### Calculated band gap and formation energy for crystals that contain magnesium

The table lists the band gap and formation energy of 18 crystals that contain magnesium, as calculated with r2SCAN in VASP.

| crystal | structure | band gap (eV) | formation energy (eV/atom) |
|---|---|---|---|
| CaMg3O4 | Pm-3m | 4.391 | −2.925 |
| Mg2ZnSe2S | Cmc2_1 | 3.142 | −1.306 |
| Mg3Cu2P2S | P4/mmm | 0.000 | −0.650 |
| MgSnP | P4/nmm | 0.000 | −0.301 |
| Mg3Zn2CdTe6 | P31m | 1.848 | −0.799 |
| Mg2ZnCd2HgO6 | Cm | 0.554 | −1.653 |
| MgIn2Se4 | I-42m | 1.545 | −0.924 |
| MgSnPb2Te4 | P2/m | 0.294 | −0.548 |
| MgScGa | half-Heusler | 0.182 | −0.367 |
| Mg2Pb | CdI2 type | 0.000 | −0.021 |
| SrMg2 | P6_3/mmc | 0.000 | −0.110 |
| MgAg2Pb | P6_3/mmc | 0.000 | 0.115 |
| Mg5ZnCdSe7 | Imm2 | 0.788 | −1.199 |
| Mg3Zn2CdO6 | P3m1 | 1.419 | −2.177 |
| Mg3ZnTeSe3 | Imma | 0.969 | −1.075 |
| Mg6Zn2Te7Se | Imm2 | 1.001 | −0.833 |
| Li2MgZrO4 | I-4m2 | 3.664 | −3.013 |
| MgCdS2 | P4/mmm | 0.712 | −1.167 |

The formation energy ranges from −3.013 eV/atom for Li2MgZrO4 to 0.115 eV/atom for MgAg2Pb. A tendency is seen for the formation energy to be lower in crystals whose band gap is larger. This does not hold for Mg3Zn2CdTe6 and Mg2ZnCd2HgO6. The band gap of Mg3Zn2CdTe6 is larger, 1.848 eV against 0.554 eV, while its formation energy is higher, −0.799 eV/atom against −1.653 eV/atom. For the 4 crystals that contain oxygen, the formation energy averages −2.442 eV/atom. The remaining crystals average −0.656 eV/atom.